### Crystals of space group Immm: band gap, mean nearest-neighbour distance and formation energy

Each row of the table is one of 8 crystals of space group Immm. The columns give the band gap, mean nearest-neighbour distance and formation energy. These are results of optB88-vdW calculations in SIESTA 5.4.2.

```json
[
  {"crystal": "K5Br2Cl3", "band gap (eV)": 4.67, "mean nearest-neighbour distance (Å)": 3.159, "formation energy (eV/atom)": -2.27},
  {"crystal": "Cs5Br2Cl3", "band gap (eV)": 4.42, "mean nearest-neighbour distance (Å)": 3.478, "formation energy (eV/atom)": -2.36},
  {"crystal": "Na5Br2Cl3", "band gap (eV)": 4.40, "mean nearest-neighbour distance (Å)": 2.847, "formation energy (eV/atom)": -2.06},
  {"crystal": "TiNbMo2O8", "band gap (eV)": 0.00, "mean nearest-neighbour distance (Å)": 1.991, "formation energy (eV/atom)": -2.64},
  {"crystal": "Ca2CuO3", "band gap (eV)": 0.00, "mean nearest-neighbour distance (Å)": 2.065, "formation energy (eV/atom)": -2.54},
  {"crystal": "Rb5Br2Cl3", "band gap (eV)": 4.47, "mean nearest-neighbour distance (Å)": 3.311, "formation energy (eV/atom)": -2.29},
  {"crystal": "TiNbV2O8", "band gap (eV)": 0.00, "mean nearest-neighbour distance (Å)": 1.964, "formation energy (eV/atom)": -2.93},
  {"crystal": "CdAg2", "band gap (eV)": 0.00, "mean nearest-neighbour distance (Å)": 2.963, "formation energy (eV/atom)": -0.06}
]
```

As a rule, a larger band gap goes with a larger mean nearest-neighbour distance in this table. Not every pair follows the trend. For K5Br2Cl3, the band gap is 4.67 eV and the mean nearest-neighbour distance is 3.159 Å. For Cs5Br2Cl3, they are 4.42 eV and 3.478 Å. So K5Br2Cl3 has the larger band gap but the smaller mean nearest-neighbour distance.